## The electron affinity, band gap and ionisation energy of sheets that contain tellurium from calculation

Each of the 9 sheets that contain tellurium in the table has been treated with HSEsol in VASP, and the electron affinity, band gap and ionisation energy given there are the results of these calculations. Geometries were taken from an earlier relaxation with rev-vdW-DF2.

| crystal | form | electron affinity (eV) | band gap (eV) | ionisation energy (eV) |
|---|---|---|---|---|
| SnTe | single layer | 3.9 | 0.8 | 4.71 |
| Mo2Te3Se | 2 layers | 3.7 | 1.3 | 5.01 |
| PbSb2Te4 | parallel, Te over a deeper Te | 4.5 | 0.6 | 5.08 |
| CrGeTe3 | 2 layers | 4.5 | 0.9 | 5.39 |
| WTe2 | single layer | 3.5 | 1.6 | 5.10 |
| GeSnSb4Te8 | 2 layers | 4.3 | 0.6 | 4.82 |
| SnSb2Te4 | single layer | 4.3 | 0.8 | 5.14 |
| GeBi2Te4 | single layer | 4.2 | 1.3 | 5.59 |
| MoTe2 | 2 layers | 3.8 | 1.4 | 5.27 |

Broadly speaking, electron affinity and band gap move in opposite directions: the crystals whose electron affinity is larger mostly show a smaller band gap. Counter to this trend, the electron affinity of CrGeTe3 (4.5 eV) is larger than that of GeSnSb4Te8 (4.3 eV), and yet the band gap of CrGeTe3 (0.9 eV) is larger than that of GeSnSb4Te8 (0.6 eV). The 3 crystals that contain antimony have a mean electron affinity of 4.4 eV, compared with 3.9 eV for the rest.